For 8 crystals that contain indium, the table gives the maximum zone-centre phonon frequency without LO shift and elastic constant C13 as calculated with PBE in VASP.

| crystal | structure | max. phonon at Γ, no LO shift (cm⁻¹) | C13 (GPa) |
|---|---|---|---|
| In2CS | R3m | 506.6 | 28.3 |
| Y2ScInN4 | R-3m | 568.9 | 84.0 |
| Al3In2SbAs4 | R3m | 358.8 | 28.6 |
| Al2GaIn2As5 | R3m | 355.4 | 28.4 |
| InAgO2 | R-3m | 569.9 | 73.9 |
| ScGa2InO6 | P-3m1 | 641.4 | 124.9 |
| Al4GaInSb6 | P3m1 | 314.2 | 23.6 |
| Ba2InAgO4 | P4/mmm | 628.4 | 42.1 |

The maximum zone-centre phonon frequency without LO shift ranges from 314.2 cm⁻¹ for Al4GaInSb6 to 641.4 cm⁻¹ for ScGa2InO6. Crystals with a higher maximum zone-centre phonon frequency without LO shift tend to have a higher elastic constant C13. Against this tendency, Ba2InAgO4 has a higher maximum zone-centre phonon frequency without LO shift than Y2ScInN4 (628.4 cm⁻¹ and 568.9 cm⁻¹) and still a lower elastic constant C13 (42.1 GPa and 84.0 GPa). The 3 crystals that contain aluminium have a mean maximum zone-centre phonon frequency without LO shift of 342.8 cm⁻¹, the others one of 583.0 cm⁻¹.